# Comparison of density, formation energy and mean nearest-neighbour distance across crystals of space group P-6m2

This table collects the density, formation energy and mean nearest-neighbour distance of 15 crystals of space group P-6m2. The values come from rVV10 calculations carried out in the unnamed code. Mean atomic masses are taken from the formulas, not from the calculations.

```
crystal,density (g/cm³),mean atomic mass (u),formation energy (eV/atom),mean nearest-neighbour distance (Å)
NbMoTe4,7.09,117,-0.27,2.8029
MoSn3Se8,6.03,90,-0.14,2.7719
MgSnSe2,3.79,75,-0.63,2.6609
ZnSnSe2,4.56,86,-0.38,2.5996
InS,4.48,73,-0.62,2.5666
CdZnS2,3.94,60,-0.52,2.4012
CrMoS4,4.33,46,-0.85,2.3777
AlBP2,1.89,25,0.35,2.1090
GeSnC2,4.90,54,1.15,2.0004
B2SbN,4.00,39,1.57,1.9448
BP,2.08,21,-0.07,1.8580
YAl2B3N6,2.94,22,0.27,1.7783
B2AsN,3.29,28,0.67,1.7669
Al2InB3N6,2.89,24,0.25,1.7487
ScB5N6,2.48,15,-0.17,1.5961
```

Of all entries, NbMoTe4 has the highest density, at 7.09 g/cm³. AlBP2 has the lowest, at 1.89 g/cm³. Crystals with a higher density tend to have a higher mean atomic mass as well. CrMoS4 and MgSnSe2 depart from this. CrMoS4 has the higher density (4.33 g/cm³ against 3.79 g/cm³), yet its mean atomic mass is lower (46 u against 75 u). With a volume per atom of 32.99 Å³ against 17.64 Å³ for CrMoS4, MgSnSe2 is the less dense of the two. Its heavier atoms do not offset this. Density is the ratio of mean atomic mass to volume per atom. The same holds for GeSnC2 relative to InS. At 4.90 g/cm³, its density is higher than the 4.48 g/cm³ of InS, yet its mean atomic mass, 54 u, is lower than the 73 u of InS. The volume per atom of InS is 27.24 Å³, that of GeSnC2 is 18.26 Å³. Since density is mean atomic mass over volume per atom, the larger volume makes InS less dense than GeSnC2, despite its heavier atoms. Dividing the table by whether the crystals contain molybdenum gives 3 crystals with a mean density of 5.82 g/cm³ and a remainder with a mean of 3.44 g/cm³.